We calculate Debye temperature, longitudinal speed of sound, volume per atom and entropy at 298 K for 11 crystals that contain antimony with PET-OMAD-S, using UPET, and list them below.

```
crystal         structure  elastic Debye temperature (K)  longitudinal speed of sound (km/s)  volume per atom (Å³)  entropy at 298 K (J/(K·mol of atoms))
NaSbN2               R-3m                          502.9                               5.934                  12.6                                   19.2
Ta3NbRu4Sb4         P-43m                          289.8                               4.886                  19.1                                   33.5
Al2InSbAs2          I-4m2                          279.3                               4.559                  26.6                                   33.7
YScPt2Sb2           P-4m2                          278.8                               4.354                  22.1                                   37.0
PdSb2                Pa-3                          235.9                               4.041                  22.5                                   38.4
PtSb2                Pa-3                          256.6                               4.029                  22.5                                   37.9
NaMgSb             P4/nmm                          231.9                               3.697                  27.0                                   38.4
CaAuSb       half-Heusler                          226.7                               3.625                  25.1                                   41.7
AlIn4Sb5            I-4m2                          202.4                               3.618                  33.4                                   42.7
CaCd2Sb2            P-3m1                          190.9                               3.349                  27.8                                   45.3
LiSbTe2              R-3m                          212.5                               3.202                  27.3                                   44.1
```

The Debye temperature is highest for NaSbN2, at 502.9 K, and lowest for CaCd2Sb2, at 190.9 K. Crystals with a higher entropy at 298 K tend to have a lower Debye temperature. Exceptions exist, among them LiSbTe2 and AlIn4Sb5. The entropy at 298 K of LiSbTe2 is higher (44.1 J/(K·mol of atoms) versus 42.7 J/(K·mol of atoms)), while its Debye temperature is higher (212.5 K versus 202.4 K).